Calculated effective hole mass and effective electron mass of crystals that contain zinc

Calculations with PBEsol in GPAW gave the effective hole mass and effective electron mass of 12 crystals that contain zinc. The table below shows the results. The mean atomic mass is not a calculated result. It follows from the chemical formula.

```
crystal	hole mass (mₑ)	electron mass (mₑ)	mean atomic mass (u)
Ca2ZnN2 (I4/mmm)	0.77	1.24	35
MgZnH2F2 (Cmmm)	0.72	0.43	22
Li2ZnSnS4 (Pc)	0.72	0.36	41
MgZnO2 (Pmn2_1)	0.84	0.27	30
Na6ZnS4 (P6_3mc)	0.71	0.26	30
CaZn5O6 (R3)	0.62	0.20	39
MgZn4O5 (P3m1)	0.66	0.19	37
CaMgZn2Sn2Se8 (C2)	0.58	0.19	76
MgZnSe2 (I-42d)	0.35	0.14	62
Zn2SeS (Pmn2_1)	0.33	0.13	60
ZnO (zinc blende)	0.34	0.11	41
ZnCd4Se4S (Cm)	0.17	0.07	86
```

The table shows a tendency. The larger the effective electron mass, the larger the effective hole mass, in most cases. Compare MgZnH2F2 and MgZnO2. The effective electron mass is 0.43 mₑ for MgZnH2F2 and 0.27 mₑ for MgZnO2. The effective hole mass is 0.72 mₑ for MgZnH2F2 and 0.84 mₑ for MgZnO2. So MgZnH2F2 has the larger effective electron mass but the smaller effective hole mass. The effective hole mass of MgZnO2 is 0.84 mₑ. This is the largest value in the table. The effective hole mass of ZnCd4Se4S is the smallest, at 0.17 mₑ. The table holds 4 crystals that contain selenium. The mean effective hole mass is 0.36 mₑ for these and 0.67 mₑ for the rest.